Table: minimum direct gaps of crystals of space group Cm

The following table covers 7 crystals of space group Cm. It shows their calculated minimum direct gaps, obtained with HSE06@PBE in GPAW 26.7.0. A different method, PBEsol, was used to relax the structures first. Keep in mind that the mean atomic mass is fixed by the formula. It is not an outcome of the calculations.

| crystal | minimum direct gap (eV) | mean atomic mass (u) |
|---|---|---|
| YAl2GaN4 | 3.925 | 33.58 |
| Al5BP6 | 2.254 | 27.63 |
| Ge3PbS4 | 1.722 | 69.17 |
| Zn3HgSe4 | 1.478 | 89.08 |
| Ga4In2AsP5 | 1.320 | 61.53 |
| Ge3PbTe4 | 0.928 | 116.94 |
| In3AsP2 | 0.906 | 80.22 |

Most crystals with a higher mean atomic mass have a smaller minimum direct gap. This is a tendency, not a strict rule. Not every pair fits. Compare YAl2GaN4 (mean atomic mass 33.58 u, minimum direct gap 3.925 eV) with Al5BP6 (mean atomic mass 27.63 u, minimum direct gap 2.254 eV). The mean atomic mass is higher for YAl2GaN4, and yet the minimum direct gap is larger. The minimum direct gap is largest for YAl2GaN4 (3.925 eV) and smallest for In3AsP2 (0.906 eV).